For 6 sheets that contain cobalt, the following table gives the density of states near the Fermi level, energy above the bulk and maximum atomic spin moment as calculated with PBE+D3(BJ) in VASP 6.6.1.

| crystal | form | DOS within 0.2 eV of the Fermi level (states/eV per atom) | energy above the bulk (J/m²) | max. spin moment of an atom (μB) |
|---|---|---|---|---|
| CrCo3O8 | 2 layers | 0.8 | 0.33 | 1.36 |
| MnCo2O6 | single layer | 0.7 | 0.31 | 2.71 |
| FeCoO4 | single layer | 0.6 | 0.28 | 2.04 |
| CoNiO4 | 3 layers | 0.5 | 0.36 | 0.75 |
| CoSO | 2 layers | 1.2 | 0.72 | 0.11 |
| CoO2 | 5 layers | 0.8 | 0.35 | 0.74 |

The maximum atomic spin moment and the energy above the bulk largely run against each other: a larger maximum atomic spin moment usually comes with a lower energy above the bulk. MnCo2O6 and FeCoO4 go against this tendency: MnCo2O6 has the larger maximum atomic spin moment (2.71 μB against 2.04 μB), yet its energy above the bulk is higher (0.31 J/m² against 0.28 J/m²).